This entry covers 6 films that contain oxygen. Their minimum direct gap, ionisation energy and electron affinity were calculated with rSCAN, using VASP 6.6.1. Before these calculations, each structure had been relaxed with LDA.

| crystal | crystal structure | film | minimum direct gap (eV) | ionisation energy (eV) | electron affinity (eV) |
|---|---|---|---|---|---|
| LaYO3(010) | P2_1/m | 7.5 Å | 3.590 | 4.4 | 1.09 |
| HfTiO4(100) | I-4m2 | 5.8 Å | 3.244 | 6.9 | 3.97 |
| Al2CO(11-20) | P-6m2 | 8.6 Å | 2.946 | 5.3 | 2.58 |
| SiSe2O6(010) | P2_1/c | 6.5 Å | 2.889 | 7.4 | 4.48 |
| In2O3(0001) | R-3c | 9.6 Å | 2.068 | 6.7 | 4.63 |
| AgTcO4(001) | I4_1/a | 11.1 Å | 1.379 | 7.0 | 5.81 |

In this table, the minimum direct gap tends to be smaller where the electron affinity is larger. HfTiO4(100) and Al2CO(11-20) do not fit the tendency. The electron affinity is 3.97 eV for HfTiO4(100) and 2.58 eV for Al2CO(11-20). The minimum direct gap is 3.244 eV for HfTiO4(100) and 2.946 eV for Al2CO(11-20), so the minimum direct gap of HfTiO4(100) is larger.